This table covers 13 films with (100) faces. It shows the mean nearest-neighbour distance and surface energy of each. The values were computed with SevenNet-l3i5+D3(BJ), using SevenNet 0.13.0.

```json
[
  {"crystal": "SiGeO4(100)", "crystal structure": "Pmn2_1", "film": "8.3 Å", "mean nearest-neighbour distance (Å)": 1.7621, "surface energy (J/m²)": 2.3},
  {"crystal": "Al2O3(100)", "crystal structure": "Pbcn", "film": "3.5 Å", "mean nearest-neighbour distance (Å)": 1.8259, "surface energy (J/m²)": 1.8},
  {"crystal": "ZrO2(100)", "crystal structure": "Pca2_1", "film": "7.9 Å", "mean nearest-neighbour distance (Å)": 2.0404, "surface energy (J/m²)": 1.5},
  {"crystal": "BaTa2O6(100)", "crystal structure": "Pbam", "film": "9.1 Å", "mean nearest-neighbour distance (Å)": 2.0089, "surface energy (J/m²)": 1.0},
  {"crystal": "Sr2Ca2BiSbO(100)", "crystal structure": "I4mm", "film": "4.8 Å", "mean nearest-neighbour distance (Å)": 2.7224, "surface energy (J/m²)": 0.7},
  {"crystal": "NaZnP(100)", "crystal structure": "P4/nmm", "film": "8.0 Å", "mean nearest-neighbour distance (Å)": 2.5648, "surface energy (J/m²)": 0.7},
  {"crystal": "GaInAsP(100)", "crystal structure": "Pmn2_1", "film": "4.1 Å", "mean nearest-neighbour distance (Å)": 2.4061, "surface energy (J/m²)": 0.7},
  {"crystal": "Ga2O3(100)", "crystal structure": "C2/m", "film": "6.0 Å", "mean nearest-neighbour distance (Å)": 1.8815, "surface energy (J/m²)": 0.7},
  {"crystal": "GeO2(100)", "crystal structure": "P4_12_12", "film": "7.5 Å", "mean nearest-neighbour distance (Å)": 1.7559, "surface energy (J/m²)": 0.6},
  {"crystal": "Na3Ag2Cl5(100)", "crystal structure": "C2/m", "film": "17.2 Å", "mean nearest-neighbour distance (Å)": 2.6638, "surface energy (J/m²)": 0.6},
  {"crystal": "CsNa2BO3(100)", "crystal structure": "Pmmn", "film": "5.9 Å", "mean nearest-neighbour distance (Å)": 1.8391, "surface energy (J/m²)": 0.6},
  {"crystal": "Zn5TeSe2S2(100)", "crystal structure": "I-4m2", "film": "4.0 Å", "mean nearest-neighbour distance (Å)": 2.3458, "surface energy (J/m²)": 0.5},
  {"crystal": "CdSiO3(100)", "crystal structure": "C2/m", "film": "6.7 Å", "mean nearest-neighbour distance (Å)": 1.7640, "surface energy (J/m²)": 0.3}
]
```

No clear link between the surface energy and the mean nearest-neighbour distance appears in this table.